Calculated gap between filled and empty levels, maximum shift of a host atom and defect formation energy for 10 point defects in crystals that contain arsenic are tabulated here. Method: LDA, program: CP2K 2026.2.

| crystal | crystal structure | defect | gap between filled and empty levels (eV) | max. shift of a host atom (Å) | defect formation energy (eV) |
|---|---|---|---|---|---|
| Al2In3As4P | R3m | P-on-As antisite (next to 4 In), cell of 30 atoms | 0.49 | 0.07 | −0.091 |
| Al2Ga3Sb4As | Imm2 | Ga-on-Al antisite (next to 2 As and 2 Sb), cell of 50 atoms | 0.35 | 0.01 | 0.217 |
| Ga2SbAs | P-4m2 | Sb-on-As antisite, cell of 32 atoms | 0.12 | 0.13 | 0.348 |
| AsP | – | P vacancy (site 2 of 3), sheet, cell of 35 atoms | 0.00 | 1.64 | 0.965 |
| AlGa2BAs4 | P3m1 | B-on-Ga antisite (site 1 of 2), cell of 32 atoms | 0.08 | 0.29 | 1.243 |
| Al3SbAs2 | Imm2 | As-on-Al antisite (next to 2 As and 2 Sb), cell of 30 atoms | 0.31 | 0.19 | 1.961 |
| Al2Ga5As6P | R3m | P interstitial, cell of 43 atoms | 0.00 | 0.81 | 3.007 |
| GaAlAs2 | Cm | As vacancy (site 4 of 4), cell of 35 atoms | 0.00 | 0.44 | 3.668 |
| Al2AsP | P-4m2 | As vacancy, cell of 31 atoms | 0.00 | 0.38 | 3.858 |
| In6As5P | P3m1 | In vacancy (site 1 of 6), cell of 35 atoms | 0.00 | 0.58 | 3.937 |

Crystals that contain antimony, 3 in all, show a mean gap between filled and empty levels of 0.26 eV. For the others the mean is 0.08 eV. Where the gap between filled and empty levels is larger, the maximum shift of a host atom is smaller in most cases. The comparison between the P-on-As antisite in Al2In3As4P and the Ga-on-Al antisite in Al2Ga3Sb4As breaks the pattern. The gap between filled and empty levels is 0.49 eV for the P-on-As antisite in Al2In3As4P and 0.35 eV for the Ga-on-Al antisite in Al2Ga3Sb4As, but the maximum shift of a host atom of the P-on-As antisite in Al2In3As4P, 0.07 Å, is larger than the 0.01 Å found for the Ga-on-Al antisite in Al2Ga3Sb4As.

Neutral defects only, with the pure elements as the source and sink of atoms.